**Crystals of space group Cm that contain oxygen: bulk modulus, Debye temperature and longitudinal speed of sound**

The table holds the bulk modulus, Debye temperature and longitudinal speed of sound of 18 crystals of space group Cm that contain oxygen. All values are my own calculations with SevenNet-0, run in SevenNet.

| crystal | bulk modulus (GPa) | elastic Debye temperature (K) | longitudinal speed of sound (km/s) |
|---|---|---|---|
| Ag2HgSiTeSe2O | 27.3 | 137 | 2.55 |
| TaBi2SbO8 | 80.4 | 329 | 4.17 |
| ScTa2GaO8 | 107.8 | 351 | 5.01 |
| NbSb3O10 | 97.8 | 314 | 5.12 |
| Mg2ZnCd3O6 | 103.9 | 325 | 5.23 |
| Ta2VMoO8 | 137.6 | 335 | 5.42 |
| MgIn2Cd2SiO8 | 125.4 | 365 | 5.54 |
| MgZn3CdO5 | 117.8 | 367 | 5.63 |
| MgCo3O4 | 111.6 | 344 | 5.69 |
| Mg2Zn3CdO6 | 117.9 | 394 | 5.90 |
| YSc2InO6 | 127.6 | 356 | 5.92 |
| In2SiGeO7 | 134.0 | 435 | 6.19 |
| V3MoO8 | 117.0 | 397 | 6.21 |
| Sc2GaInO6 | 126.1 | 430 | 6.27 |
| LaY5Al2O12 | 129.9 | 462 | 6.38 |
| Sc2SiGeO7 | 142.7 | 568 | 7.69 |
| Mg3Sc2Al3InO12 | 155.2 | 606 | 7.89 |
| Al2Ga2SiO8 | 167.4 | 674 | 8.05 |

In this set the bulk modulus is lowest for Ag2HgSiTeSe2O (27.3 GPa) and highest for Al2Ga2SiO8 (167.4 GPa). Where the longitudinal speed of sound is higher, the bulk modulus tends to be higher too, with some exceptions. V3MoO8 does not fit this: its longitudinal speed of sound is higher than that of Ta2VMoO8 (6.21 km/s against 5.42 km/s), yet its bulk modulus is lower (117.0 GPa against 137.6 GPa). Averaged over the 3 crystals that contain aluminium, the bulk modulus is 150.8 GPa. For the rest it is 111.7 GPa.